## Calculated density, formation energy and volume per atom of crystals that contain titanium

This table gives calculated values of density, formation energy and volume per atom for 15 crystals that contain titanium. The calculations were done with HSE06 in the unnamed code. The mean atomic mass is fixed by the formula alone, so it does not depend on the calculations.

```
crystal    structure  density (g/cm³)  mean atomic mass (u)  formation energy (eV/atom)  volume per atom (Å³)
ZrTiO4            Pc              5.2                 33.85                       −3.38                10.857
Ti3WO8          Immm              6.0                 37.95                       −2.82                10.578
Ti4Al3        P6/mmm              4.0                 38.92                       −0.38                16.072
TiMoN2          P312              7.4                 42.96                       −1.02                 9.593
TiNbAlC        P-3m1              5.3                 44.94                       −0.77                14.040
Ti2VMoN2        Imm2              6.4                 45.11                       −0.99                11.669
Ti6AlSnC2      Fm-3m              5.2                 45.69                       −0.68                14.560
TiTaNb2C4       P3m1              7.6                 57.83                       −0.24                12.567
TiPd          P2_1/m              8.3                 77.14                       −0.60                15.360
TiNbMo2        F-43m              8.6                 83.17                       −0.02                15.993
Ti2W2SiGe       P4mm              9.9                 94.02                       −0.37                15.722
TiPd7          Fm-3m             11.1                 99.10                       −0.41                14.849
TiAl2W5        P-4m2             13.8                127.63                       −0.12                15.321
TiPt8         I4/mmm             19.8                178.72                       −0.54                15.001
TiAu7Pt         Imm2             17.4                180.19                       −0.13                17.184
```

As a rule, crystals with a higher formation energy also have a larger volume per atom, though there are exceptions. Compared with TiPd, TiTaNb2C4 has the higher formation energy (−0.24 eV/atom against −0.60 eV/atom), yet its volume per atom of 12.567 Å³ is smaller than the 15.360 Å³ of TiPd. Comparing TiAl2W5 with Ti4Al3 gives another counter-example. Of the two, TiAl2W5 has the higher formation energy, −0.12 eV/atom rather than −0.38 eV/atom, and yet the volume per atom of TiAl2W5, 15.321 Å³, is smaller than the 16.072 Å³ found for Ti4Al3. The largest volume per atom in this table is that of TiAu7Pt, 17.184 Å³, while the smallest is that of TiMoN2, 9.593 Å³.